Using VASP at the HSE06+D3(BJ) level, we obtain the band gap and electron affinity of 12 films with (110) faces, listed in the table. A relaxation with PBEsol precedes these calculations and fixes the structures.

| crystal | crystal structure | film | band gap (eV) | electron affinity (eV) |
|---|---|---|---|---|
| LiAsSe2(110) | C2/m | 10.9 Å | 0.94 | 4.53 |
| BAs(110) | – | 14 Å, As at the surface | 1.03 | 4.48 |
| AlSb(110) | zinc blende | 10.9 Å | 1.10 | 4.18 |
| CdGeAs2(110) | I-42d | 8.4 Å | 1.15 | 4.20 |
| InAs(110) | zinc blende | 12.9 Å | 1.24 | 4.00 |
| InSb(110) | zinc blende | 4.6 Å | 1.74 | 3.42 |
| SiC(110) | zinc blende | 12.3 Å, H-capped | 2.74 | 2.98 |
| SrTe(110) | rock salt | 4.7 Å | 2.98 | 2.13 |
| SnC(110) | zinc blende | 5.3 Å, H-capped | 3.13 | 2.07 |
| CuI(110) | zinc blende | 4.2 Å | 3.28 | 2.19 |
| ZnS(110) | zinc blende | 7.6 Å | 3.72 | 3.05 |
| LiCl(110) | rock salt | 10.7 Å | 6.39 | 1.30 |

The band gap is largest for LiCl(110), at 6.39 eV, and smallest for LiAsSe2(110), at 0.94 eV. In most cases a larger electron affinity comes with a smaller band gap. A case that does not fit is the comparison of ZnS(110) (electron affinity 3.05 eV, band gap 3.72 eV) with SrTe(110) (electron affinity 2.13 eV, band gap 2.98 eV), where the larger electron affinity is accompanied by a larger band gap. The mean band gap is 1.09 eV among the 4 crystals that contain arsenic and 3.13 eV among the others.